### Calculated volume per atom, density, lattice parameter c and formation energy of crystals of space group Cmce

What follows is a table of 8 crystals of space group Cmce with their volume per atom, density, lattice parameter c and formation energy, each value calculated with LDA in SIESTA.

<table>
<tr><th>crystal</th><th>volume per atom (Å³)</th><th>density (g/cm³)</th><th>c (Å)</th><th>formation energy (eV/atom)</th></tr>
<tr><td>Ca2IrO4</td><td>12.045</td><td>6.625</td><td>5.24</td><td>-2.5743</td></tr>
<tr><td>Ca2TaO4</td><td>12.649</td><td>6.097</td><td>5.35</td><td>-3.3960</td></tr>
<tr><td>Li3InO2</td><td>12.667</td><td>3.663</td><td>6.39</td><td>-1.4623</td></tr>
<tr><td>CoGe2</td><td>13.830</td><td>8.172</td><td>5.57</td><td>-0.2227</td></tr>
<tr><td>NiGe2</td><td>14.457</td><td>7.808</td><td>5.68</td><td>-0.2051</td></tr>
<tr><td>RuGe2</td><td>15.902</td><td>8.574</td><td>5.72</td><td>-0.0934</td></tr>
<tr><td>PdGe2</td><td>16.944</td><td>8.222</td><td>5.94</td><td>-0.2593</td></tr>
<tr><td>PtGe2</td><td>17.216</td><td>10.942</td><td>5.97</td><td>-0.2985</td></tr>
</table>

The volume per atom follows the density fairly well, in the sense that crystals whose density is higher mostly have a larger volume per atom too. Ca2IrO4 and Li3InO2 go against the trend. With a density of 6.625 g/cm³, Ca2IrO4 lies above Li3InO2 at 3.663 g/cm³, while its volume per atom is smaller, at 12.045 Å³ against 12.667 Å³. The density of a crystal equals its mean atomic mass divided by its volume per atom. When the mass is given in u and the volume in Å³, multiplying by 1.6605 yields g/cm³. Averaged over the 5 crystals that contain germanium, the volume per atom is 15.670 Å³, compared with 12.454 Å³ for the rest. The largest volume per atom belongs to PtGe2 and the smallest volume per atom belongs to Ca2IrO4, with values of 17.216 Å³ and 12.045 Å³.